**Minimum direct gap, surface energy and mean nearest-neighbour distance of films with (010) faces**

All of the numbers in the following table come from calculations with r2SCAN, run in the unnamed plane-wave code. They give the minimum direct gap, surface energy and mean nearest-neighbour distance of 10 films with (010) faces.

```json
[
  {"crystal": "SiO2(010)", "crystal structure": "Pna2_1", "film": "17.8 Å", "minimum direct gap (eV)": 4.6, "surface energy (J/m²)": 2.16, "mean nearest-neighbour distance (Å)": 1.60},
  {"crystal": "MgZnO2(010)", "crystal structure": "C2/m", "film": "6.0 Å", "minimum direct gap (eV)": 1.5, "surface energy (J/m²)": 1.99, "mean nearest-neighbour distance (Å)": 1.99},
  {"crystal": "SrCa4O5(010)", "crystal structure": "C2/m", "film": "5.1 Å", "minimum direct gap (eV)": 1.8, "surface energy (J/m²)": 1.72, "mean nearest-neighbour distance (Å)": 2.30},
  {"crystal": "Lu2YN3(010)", "crystal structure": "Immm", "film": "7.2 Å", "minimum direct gap (eV)": 0.6, "surface energy (J/m²)": 1.27, "mean nearest-neighbour distance (Å)": 2.32},
  {"crystal": "Al2In2PN3(010)", "crystal structure": "Cm", "film": "5.3 Å", "minimum direct gap (eV)": 1.1, "surface energy (J/m²)": 1.23, "mean nearest-neighbour distance (Å)": 1.96},
  {"crystal": "LaTaO4(010)", "crystal structure": "C2/c", "film": "11.4 Å", "minimum direct gap (eV)": 4.5, "surface energy (J/m²)": 1.16, "mean nearest-neighbour distance (Å)": 1.96},
  {"crystal": "SrW2O6(010)", "crystal structure": "C2/m", "film": "8.8 Å", "minimum direct gap (eV)": 2.0, "surface energy (J/m²)": 1.00, "mean nearest-neighbour distance (Å)": 1.92},
  {"crystal": "LaInCu2O4(010)", "crystal structure": "C2/m", "film": "3.6 Å", "minimum direct gap (eV)": 2.0, "surface energy (J/m²)": 0.68, "mean nearest-neighbour distance (Å)": 1.88},
  {"crystal": "Ga3Sb2P(010)", "crystal structure": "Imm2", "film": "18.7 Å", "minimum direct gap (eV)": 0.6, "surface energy (J/m²)": 0.56, "mean nearest-neighbour distance (Å)": 2.46},
  {"crystal": "In3Sb2As(010)", "crystal structure": "Imm2", "film": "6.9 Å", "minimum direct gap (eV)": 0.9, "surface energy (J/m²)": 0.49, "mean nearest-neighbour distance (Å)": 2.73}
]
```

The minimum direct gap and the mean nearest-neighbour distance generally move in opposite directions here: where the minimum direct gap is larger, the mean nearest-neighbour distance is usually smaller. The comparison of SrCa4O5(010) with Al2In2PN3(010) goes against the trend. Although SrCa4O5(010) has the larger minimum direct gap of the two, 1.8 eV rather than 1.1 eV, its mean nearest-neighbour distance is larger: 2.30 Å against 1.96 Å. Among the crystals listed, 6 contain oxygen. Their minimum direct gap averages 2.7 eV, compared with 0.8 eV for the others.